Elastic constant C11 and Young's modulus for a set of crystals that contain germanium

Here 17 crystals that contain germanium are compared by their elastic constant C11 and Young's modulus, each value calculated with PBE as implemented in CP2K.

\begin{tabular}{lrrr}
\hline
crystal & structure & C11 (GPa) & Young's modulus (GPa) \\
\hline
ZnGeN2 & R-3m & 390.03 & 199 \\
WGe2 & I4/mmm & 304.86 & 311 \\
ZnGeN2 & R3m & 252.40 & 187 \\
Ti3AlGe & Pm-3m & 251.92 & 95 \\
CoGe & P2\_13 & 212.58 & 179 \\
TaGe & I4\_1md & 196.62 & 115 \\
SiGe & P6\_3mc & 159.33 & 136 \\
Cu3Ge & Cu3Au type & 156.61 & 102 \\
SiGeO4 & F-43m & 148.16 & 109 \\
SiGe3 & P-6m2 & 140.11 & 121 \\
SiGe7 & P3m1 & 131.17 & 113 \\
Si2Ge3Sn & I-4m2 & 130.16 & 110 \\
BaCaZn2Ge2 & P-6m2 & 100.71 & 70 \\
Ge3Sn & P-6m2 & 98.30 & 84 \\
Ca3GeP & Pm-3m & 79.05 & 53 \\
SiGePb2 & R3m & 72.26 & 57 \\
GeO2 & P3\_221 & 60.78 & 63 \\
\hline
\end{tabular}

At the top of the range stands WGe2, with a Young's modulus of 311 GPa. At the bottom stands Ca3GeP, with 53 GPa. Elastic constant C11 and Young's modulus tend to move together here, a higher elastic constant C11 mostly coming with a higher Young's modulus. Compare Ti3AlGe with SiGe3. With 251.92 GPa against 140.11 GPa, Ti3AlGe has the higher elastic constant C11, and still its Young's modulus is lower: 95 GPa against 121 GPa.